The following table gathers 11 films that contain ruthenium. For each of them, the surface energy, density of states near the Fermi level and work function were obtained by calculation with r2SCAN in VASP.

| crystal | crystal structure | film | surface energy (J/m²) | DOS within 0.2 eV of the Fermi level (states/eV per atom) | work function (eV) |
|---|---|---|---|---|---|
| Nb8Ru(101) | I4/mmm | 12.3 Å | 2.62 | 0.92 | 3.62 |
| Ti5Ru4W(101) | P4/mmm | 9.0 Å | 3.04 | 0.57 | 3.66 |
| Zr3Ru2MoSi3(010) | Amm2 | 11.8 Å | 2.63 | 0.58 | 3.93 |
| BaRu2As2(101) | I4/mmm | 11.8 Å | 1.32 | 0.57 | 4.19 |
| TiRu2Si(110) | Heusler | 10.5 Å | 2.70 | 0.39 | 4.32 |
| Al4CuRu(11-20) | R-3m | 4.1 Å | 1.49 | 0.69 | 4.39 |
| PdRuSiGe(100) | P2_1 | 14.4 Å | 1.39 | 0.28 | 4.41 |
| RuRe3(100) | Imm2 | 8.2 Å | 3.45 | 0.70 | 4.54 |
| IrRuSi2(110) | P4/mmm | 14.8 Å | 0.58 | 0.42 | 4.86 |
| RuWN(100) | P4/nmm | 5.6 Å | 2.39 | 0.87 | 4.91 |
| PtRu(110) | P4/mmm | 9.5 Å | 2.59 | 1.37 | 5.30 |

The density of states near the Fermi level spans a range from 0.28 states/eV per atom for PdRuSiGe(100) up to 1.37 states/eV per atom for PtRu(110). Between the density of states near the Fermi level and the surface energy no clear relation can be seen in this table. If we separate the 4 crystals that contain silicon from the rest, the mean density of states near the Fermi level is 0.42 states/eV per atom in the first group and 0.81 states/eV per atom in the second.